**Minimum optical phonon frequency and lattice parameter a of crystals of space group F-43m that contain oxygen**

This table holds calculated minimum optical phonon frequency and lattice parameter a for 12 crystals of space group F-43m that contain oxygen. The calculations used CHGNet 0.3.0 and were run in the chgnet package.

```
crystal     min. optical phonon at Γ (cm⁻¹)   a (Å)
NaLaTaAlO6                          -188.40  7.7784
NaLaTiTaO6                          -175.02  7.9445
NaLaTaRuO6                          -226.58  7.9787
CaNbFePbO6                          -203.94  8.0191
BaCaNbFeO6                          -177.98  8.0912
SrFeSnBiO6                          -219.99  8.2127
SrFePbBiO6                          -176.38  8.2398
CdCo4CuO8                             85.33  8.3103
ZnCdCo4O8                             92.55  8.3621
NaLuCo4O8                            113.08  8.4487
CdCo4HgO8                             56.35  8.5117
CaCdCo4O8                             96.62  8.5195
```

For CaCdCo4O8 the lattice parameter a is 8.5195 Å, the largest value here. For NaLaTaAlO6 it is 7.7784 Å, the smallest value. A larger lattice parameter a tends to go with a higher minimum optical phonon frequency. This is a tendency, not a strict rule. SrFeSnBiO6 and NaLaTiTaO6 go against this tendency. SrFeSnBiO6 has the larger lattice parameter a of the two (8.2127 Å against 7.9445 Å). Yet its minimum optical phonon frequency is lower: -219.99 cm⁻¹ against -175.02 cm⁻¹. Another case is NaLaTaRuO6 compared with NaLaTaAlO6. NaLaTaRuO6 has the larger lattice parameter a of the two, 7.9787 Å, while NaLaTaAlO6 has 7.7784 Å. However, the minimum optical phonon frequency of NaLaTaRuO6 is -226.58 cm⁻¹, which is lower than the value for NaLaTaAlO6, -188.40 cm⁻¹. The 3 crystals that contain lanthanum have a mean lattice parameter a of 7.9005 Å. The others have a mean of 8.3017 Å.

In the table below, a phonon frequency with a minus sign is imaginary. The structure is then not stable in the form given.